The table below lists the band gap, electron affinity and ionisation energy of 8 films that contain bismuth, calculated with r2SCAN+D3(BJ) in VASP. The structures were not relaxed with the method used for these calculations. They come from an earlier relaxation with PBEsol.

```
crystal           crystal structure                    film  band gap (eV)  electron affinity (eV)  ionisation energy (eV)
Bi2SO2(101)                  I4/mmm                   3.6 Å           2.15                   3.179                    5.33
NaBiS2(11-20)                  R-3m                   8.0 Å           2.11                   2.804                    4.92
LaBiTeO2(101)                     –  8 Å, La at the surface           1.56                   0.839                    2.40
BiSbTeO2(101)                     –  8 Å, Sb at the surface           1.24                   3.748                    4.99
Cd4BiPCl2(11-20)                  –  9 Å, Bi at the surface           0.99                   3.922                    4.92
BiAsTeO2(101)                     –  8 Å, As at the surface           0.95                   4.590                    5.54
In2BiP(110)                       –  8 Å, Bi at the surface           0.34                   3.387                    3.72
ZnBi(001)                      Pbca                   8.3 Å           0.25                   3.960                    4.21
```

Of all the crystals in the table, BiAsTeO2(101) has the largest electron affinity (4.590 eV) and LaBiTeO2(101) has the smallest electron affinity (0.839 eV). Sorting the table by electron affinity shows the band gap mostly decreasing as the electron affinity increases. The rule does not hold for every pair. Although Bi2SO2(101) has the larger electron affinity (3.179 eV, compared with 0.839 eV for LaBiTeO2(101)), its band gap of 2.15 eV is larger than the 1.56 eV of LaBiTeO2(101).